Listed here are 12 point defects in crystals that contain nickel with their distance to the site's neighbours and density of states near the Fermi level. The values come from calculations with r2SCAN, run in VASP.

```
crystal     crystal structure                      defect  mean distance to neighbours (Å)  DOS within 0.4 eV of the Fermi level (states/eV per atom)
NiPtSi2                  P4mm                    12.5% Pb                             2.80                                                        0.4
InNi                CsCl type  Pb-doped, cell of 32 atoms                             2.72                                                        0.5
Al4CoNiRu2               Cmmm                    12.5% Ir                             2.71                                                        0.4
ZrNi3                P6_3/mmc  Pt-doped, cell of 24 atoms                             2.67                                                        0.3
Ni3PdSi4                   Pm                      25% In                             2.66                                                        0.3
Fe3Ni5Pt4                Pmmm                    12.5% Zn                             2.61                                                        0.6
MnFe2Ni9                 Cmmm                    11.1% Ag                             2.60                                                        0.6
NiPdSi2                  Pmm2                     12.5% C                             2.57                                                        0.3
Hf4Ni7Ge6               Im-3m                    7.14% Pd                             2.56                                                        0.7
NiSi                    P2_13                    6.25% Sn                             2.55                                                        0.3
AlNi                CsCl type                    6.25% Ga                             2.48                                                        0.4
Co2NiSi6                P-3m1                    16.7% As                             2.36                                                        0.2
```

The distance to the site's neighbours ranges from 2.36 Å for Co2NiSi6 with 16.7% As to 2.80 Å for NiPtSi2 with 12.5% Pb. No clear relation between density of states near the Fermi level and distance to the site's neighbours appears in this table.